# Calculated ionisation energy and minimum direct gap of films with (100) faces that contain oxygen

Using CP2K 2026.2 with PBE, I calculated the ionisation energy and minimum direct gap of 10 films with (100) faces that contain oxygen, and these are the values.

```
crystal               crystal structure                    film  ionisation energy (eV)  minimum direct gap (eV)
GeO2(100)                        rutile                  11.1 Å                   8.219                      1.6
YTaO4(100)                        I-4m2                   4.0 Å                   7.015                      4.7
Sr3Ca3Ti6Se4O14(100)                  –  8 Å, Se at the surface                   6.812                      0.9
LaNbSi2O8(100)                    I-4m2                   3.5 Å                   6.711                      1.1
HfO2(100)                      I4_1/amd                   6.0 Å                   6.579                      4.2
SrBiBrO2(100)                      Cmcm                  11.7 Å                   5.912                      1.4
ZrTiO4(100)                        C2/m                   5.1 Å                   5.901                      2.4
LaTaO4(100)                       I-4m2                   8.0 Å                   5.767                      4.0
Si2Ge2PN3O2(100)                      –  10 Å, P at the surface                   5.647                      1.9
LaZnSbO(100)                     P4/nmm                   4.2 Å                   3.525                      0.6
```

YTaO4(100) has the largest minimum direct gap in the table (4.7 eV), and LaZnSbO(100) has the smallest minimum direct gap (0.6 eV). Across these crystals, the minimum direct gap shows no clear dependence on the ionisation energy.